Below you find the density of states near the Fermi level and work function for 18 films with (111) faces. The numbers are calculated values. We used PBEsol in GPAW 26.7.0. The geometry of each crystal was relaxed earlier, using PBE.

| crystal | crystal structure | film | DOS within 0.2 eV of the Fermi level (states/eV per atom) | work function (eV) |
|---|---|---|---|---|
| Ag(111) | fcc | 9.6 Å | 0.31 | 4.64 |
| Cu2Au3(111) | – | 12 Å, Cu at the surface | 0.33 | 4.49 |
| MgCd3(111) | – | 10 Å, Cd at the surface | 0.44 | 4.05 |
| NiSi2(111) | fluorite | 6.3 Å | 0.44 | 4.63 |
| AuBi2(111) | fluorite | 4.1 Å | 0.63 | 4.11 |
| TiH2(111) | fluorite | 15.3 Å | 0.69 | 4.25 |
| TeS3(111) | Im-3m | 8.0 Å | 0.70 | 5.66 |
| K(111) | bcc | 12.1 Å | 0.77 | 2.25 |
| ScPt3(111) | – | 9 Å, Sc at the surface | 0.97 | 4.95 |
| CeY2Sn9(111) | – | 8 Å, Y at the surface | 0.98 | 4.03 |
| Cu2Pt3(111) | – | 12 Å, Cu at the surface | 1.14 | 4.76 |
| La3In(111) | Cu3Au type | 14.7 Å | 1.35 | 3.11 |
| Ni2Au3(111) | – | 12 Å, Ni at the surface | 1.55 | 4.87 |
| TaAg3(111) | Cu3Au type | 9.6 Å | 1.59 | 4.50 |
| Zr9AlTl2(111) | – | 8 Å, Tl at the surface | 1.67 | 4.17 |
| Zr3Al(111) | – | 8 Å, Al at the surface | 1.78 | 4.09 |
| Pt(111) | – | 12 Å, Pt at the surface | 2.10 | 5.80 |
| Pd(111) | fcc | 20.5 Å | 2.28 | 5.37 |

- Pd(111) has the highest density of states near the Fermi level in the table, at 2.28 states/eV per atom. Ag(111) has the lowest density of states near the Fermi level, at 0.31 states/eV per atom.
- Knowing the work function of a crystal in this table does not tell you much about its density of states near the Fermi level.
- TiH2(111) (4.25 eV) and Zr9AlTl2(111) (4.17 eV) are nearly level in the work function. In the density of states near the Fermi level they are clearly apart, at 0.69 states/eV per atom and 1.67 states/eV per atom.